### Table of computed volume per atom, density of states near the Fermi level and density for crystals that contain tungsten

Calculations with PBEsol in SIESTA 5.4.2 provided the volume per atom, density of states near the Fermi level and density of the 9 crystals that contain tungsten collected in the following table.

| crystal | structure | volume per atom (Å³) | DOS within 0.2 eV of the Fermi level (states/eV per atom) | density (g/cm³) |
|---|---|---|---|---|
| VMn4Cr2W | R-3m | 11.61 | 1.3 | 9.98 |
| VWGe | I4mm | 14.40 | 0.9 | 11.82 |
| Ti3Zn2W | P4/mmm | 15.28 | 0.8 | 8.30 |
| CrAlW2N2 | P4mm | 11.20 | 0.6 | 11.73 |
| TiNb2WC4 | P3m1 | 12.40 | 0.6 | 7.79 |
| Ta3VWC5 | Imm2 | 10.47 | 0.4 | 13.28 |
| LaWO4 | Cmmm | 14.29 | 0.4 | 7.49 |
| NbW2CN2 | Amm2 | 10.38 | 0.3 | 13.35 |
| ZrWC2 | R-3m | 11.33 | 0.3 | 10.96 |

The density ranges from 7.49 g/cm³ for LaWO4 to 13.35 g/cm³ for NbW2CN2. In general, the density tends to be lower where the volume per atom is larger. VWGe and VMn4Cr2W do not follow the tendency. The volume per atom is 14.40 Å³ for VWGe and 11.61 Å³ for VMn4Cr2W, so larger for VWGe, while the density of VWGe (11.82 g/cm³) is higher than that of VMn4Cr2W (9.98 g/cm³). VWGe occupies more volume per atom than VMn4Cr2W and is nevertheless denser. The explanation lies in the mean atomic mass, which is 102 u for VWGe and 70 u for VMn4Cr2W, since density is the ratio of mean atomic mass to volume per atom. For VWGe the volume per atom is 14.40 Å³ and for LaWO4 it is 14.29 Å³, almost the same value, while the density amounts to 11.82 g/cm³ for the former and 7.49 g/cm³ for the latter.